The table collects r2SCAN results from the unnamed code for the density and volume per atom of 8 crystals of space group C2/m that contain carbon. Unlike the other columns, the mean atomic mass comes directly from the formula rather than from the calculations.

```
crystal    density (g/cm³)  mean atomic mass (u)  volume per atom (Å³)
Zr2Nb4C3             7.252                 65.57                 15.01
Si2C                 3.229                 22.73                 11.69
Ge3SnC4              5.970                 48.08                 13.37
Ta2Nb4C3            10.130                 85.51                 14.02
CaC2                 2.197                 21.37                 16.15
V2GeC                6.439                 46.63                 12.03
Hf2TaNbC4           11.973                 84.86                 11.77
Co8B3C               7.861                 42.99                  9.08
```

The density ranges from 2.197 g/cm³ for CaC2 to 11.973 g/cm³ for Hf2TaNbC4. A higher density largely goes together with a higher mean atomic mass, though not for every pair of crystals. Compared with Ge3SnC4, Co8B3C has a higher density (7.861 g/cm³ against 5.970 g/cm³) but a lower mean atomic mass (42.99 u against 48.08 u), contrary to the trend. Ge3SnC4 is less dense than Co8B3C despite its heavier atoms. The reason lies in the volume per atom, 13.37 Å³ for Ge3SnC4 against 9.08 Å³ for Co8B3C, which more than offsets the extra mass because density equals mean atomic mass over volume per atom. Separating the 3 crystals that contain niobium from the rest gives mean values of density of 9.785 g/cm³ and 5.139 g/cm³, respectively.